All values of density of states near the Fermi level and Fermi velocity in this table come from PBE+SOC calculations performed with SIESTA on 7 crystals of three elements. Before these calculations, the structures had been relaxed with PBE.

```
crystal  structure  DOS within 0.2 eV of the Fermi level (states/eV per atom)  mean Fermi velocity (×10⁵ m/s)
Ni2PI           Cm                                                       0.66                            3.65
Ti2SiGe       Pmmm                                                       0.61                            3.48
NbVN2         P3m1                                                       0.55                            2.66
Hg2BiBr       P3m1                                                       0.44                            3.92
ZrTiN2        R-3m                                                       0.40                            6.59
Hg2SbBr       P3m1                                                       0.32                            6.58
Hg2PBr        P3m1                                                       0.26                            5.72
```

Crystals with a higher density of states near the Fermi level tend to have a lower Fermi velocity. One deviation concerns Ni2PI and NbVN2, where the density of states near the Fermi level is higher for Ni2PI (0.66 states/eV per atom, compared with 0.55 states/eV per atom for NbVN2) but the Fermi velocity of Ni2PI (3.65 ×10⁵ m/s) is higher than that of NbVN2 (2.66 ×10⁵ m/s). Among these crystals, ZrTiN2 has the highest Fermi velocity, 6.59 ×10⁵ m/s, and NbVN2 the lowest Fermi velocity, 2.66 ×10⁵ m/s.